For 8 crystals of space group Pmmm that contain platinum we calculated Young's modulus and lattice parameter a with SevenNet-0, using SevenNet, and collected the results in the table.

\begin{tabular}{lrr}
\hline
crystal & Young's modulus (GPa) & a (Å) \\
\hline
Co2NiPt & 211 & 2.624 \\
Co2PdPt & 171 & 2.672 \\
Fe2PdPt & 158 & 2.686 \\
Mn2PdPt & 107 & 2.974 \\
MnFeNi5Pt & 158 & 3.606 \\
NiCu7Ag2Pt2 & 113 & 3.691 \\
FeNiPdPt & 151 & 3.702 \\
FeNiAuPt & 132 & 3.773 \\
\hline
\end{tabular}

The Young's modulus ranges from 107 GPa for Mn2PdPt up to 211 GPa for Co2NiPt. There is a tendency for the Young's modulus to be lower in crystals whose lattice parameter a is larger. The tendency does not hold for FeNiPdPt and Mn2PdPt. The lattice parameter a of FeNiPdPt is larger, at 3.702 Å against 2.974 Å, but its Young's modulus is higher: 151 GPa against 107 GPa.